### Calculated values of mean nearest-neighbour distance, maximum zone-centre phonon frequency without LO shift and density for crystals of three elements

The table lists the mean nearest-neighbour distance, maximum zone-centre phonon frequency without LO shift and density of 9 crystals of three elements, calculated with PBEsol+D3 in SIESTA. The mean atomic mass follows from the formula alone and does not depend on the calculations.

```
crystal	mean nearest-neighbour distance (Å)	max. phonon at Γ, no LO shift (cm⁻¹)	mean atomic mass (u)	density (g/cm³)
Ag2SiF6 (Fm-3m)	1.9279	715.58	39.76	5.5
Ga3SbAs2 (I-4m2)	2.5016	258.91	80.13	5.4
GaBAs2 (R3m)	2.1802	642.95	57.59	5.3
InCuSe2 (P-4m2)	2.4514	222.52	84.08	5.8
GaInN2 (P3m1)	1.9962	666.99	53.14	6.6
Mg3Te2S (I-4m2)	2.6185	329.16	60.03	3.5
MgGeN2 (P3m1)	1.8848	814.05	31.24	4.3
Mg3PbF8 (Pm-3m)	2.2344	479.30	36.01	5.0
Rb4HCl3 (P4/mmm)	3.1543	540.62	56.15	2.8
```

The maximum zone-centre phonon frequency without LO shift mostly decreases as the mean atomic mass increases. GaBAs2 departs from this trend. Its mean atomic mass is higher than that of Mg3PbF8 (57.59 u against 36.01 u), yet its maximum zone-centre phonon frequency without LO shift is higher (642.95 cm⁻¹ against 479.30 cm⁻¹). MgGeN2 has the highest maximum zone-centre phonon frequency without LO shift in the table, and InCuSe2 has the lowest maximum zone-centre phonon frequency without LO shift.